## A look at density of states near the Fermi level and net spin moment per atom in films with (101) faces

What follows are the calculated density of states near the Fermi level and net spin moment per atom of 7 films with (101) faces. The method was PBEsol, and the program was VASP.

| crystal | crystal structure | film | DOS within 0.2 eV of the Fermi level (states/eV per atom) | net moment per atom (μB) |
|---|---|---|---|---|
| BaCo2As2(101) | I4/mmm | 7.4 Å | 0.6 | 0.00 |
| LaCo2As2(101) | I4/mmm | 11.2 Å | 0.6 | 0.16 |
| Ca3Co6Sb2As4(101) | – | 11 Å, Sb at the surface | 0.8 | 0.04 |
| CsFe2As2(101) | I4/mmm | 7.2 Å | 0.8 | 0.63 |
| FeBi2(101) | I4/mcm | 6.5 Å | 1.0 | 0.75 |
| NbVIr2(101) | – | 9 Å, V at the surface | 1.1 | 0.27 |
| Fe3Ni5Ru2(101) | – | 10 Å, Ru at the surface | 1.2 | 1.15 |

Look down the table, and a pattern appears. A larger net spin moment per atom generally goes with a higher density of states near the Fermi level. The tendency does not hold for LaCo2As2(101) and Ca3Co6Sb2As4(101). Of the two, LaCo2As2(101) has the larger net spin moment per atom, at 0.16 μB compared with 0.04 μB. But its density of states near the Fermi level of 0.6 states/eV per atom is lower than the 0.8 states/eV per atom of Ca3Co6Sb2As4(101). Crystals that contain arsenic number 4 here. They have a mean density of states near the Fermi level of 0.7 states/eV per atom, while the others have one of 1.1 states/eV per atom.